Calculated degree of spin polarisation near the Fermi level, volume per atom, net spin moment per atom and density of crystals that contain ruthenium

The table lists the degree of spin polarisation near the Fermi level, volume per atom, net spin moment per atom and density of 7 crystals that contain ruthenium, calculated with r2SCAN in GPAW.

\begin{tabular}{lrrrr}
\hline
crystal & degree of spin polarisation (\%) & volume per atom (Å³) & net moment per atom (μB) & density (g/cm³) \\
\hline
SrCaRu2O6 (I-42m) & 96 & 11.8 & 0.4 & 6.01 \\
SrCaRu2O6 (Imm2) & 100 & 11.8 & 0.4 & 6.00 \\
KLaRu2O6 (Imm2) & 99 & 12.1 & 0.4 & 6.54 \\
BaCaRu2O6 (I-42m) & 92 & 12.3 & 0.4 & 6.44 \\
Sr2HfRuO6 (C2/m) & 100 & 12.9 & 0.2 & 7.09 \\
VRu (CsCl type) & 71 & 13.6 & 0.4 & 9.27 \\
CoRuMo2 (P3m1) & 12 & 14.1 & 0.3 & 10.34 \\
\hline
\end{tabular}

At 10.34 g/cm³, the density of CoRuMo2 is the highest in the table. The lowest is that of SrCaRu2O6 (Imm2), at 6.00 g/cm³. Where the volume per atom is larger, the density is mostly higher too.

Compare BaCaRu2O6 and KLaRu2O6: the volume per atom is 12.3 Å³ for BaCaRu2O6 and 12.1 Å³ for KLaRu2O6, while the density is 6.44 g/cm³ and 6.54 g/cm³. So the crystal with the larger volume per atom here has the lower density. Dividing the mean atomic mass (in u) by the volume per atom (in Å³) and multiplying by 1.6605 gives the density in g/cm³. The mean density is 6.15 g/cm³ for the 3 crystals that contain calcium and 8.31 g/cm³ for the others.